For 7 crystals that contain magnesium, the mean nearest-neighbour distance and band gap were calculated with VASP at the AM05 level. The results are given in the table.

| crystal | mean nearest-neighbour distance (Å) | band gap (eV) |
|---|---|---|
| CaMg3F8 (Pm-3m) | 2.1859 | 6.3 |
| MgS (zinc blende) | 2.4539 | 3.4 |
| MgZnSi (half-Heusler) | 2.6176 | 0.0 |
| MgZnSe2 (Imma) | 2.6576 | 0.0 |
| CaMgPI (R3m) | 2.8069 | 1.8 |
| Li2MgHg (P4/mmm) | 2.9601 | 0.0 |
| LiMg (CsCl type) | 2.9651 | 0.0 |

A tendency is observed for the band gap to be smaller where the mean nearest-neighbour distance is larger. A departure from this tendency is seen for CaMgPI and MgZnSi. Although the mean nearest-neighbour distance of CaMgPI (2.8069 Å) is larger than that of MgZnSi (2.6176 Å), its band gap is larger, at 1.8 eV against 0.0 eV.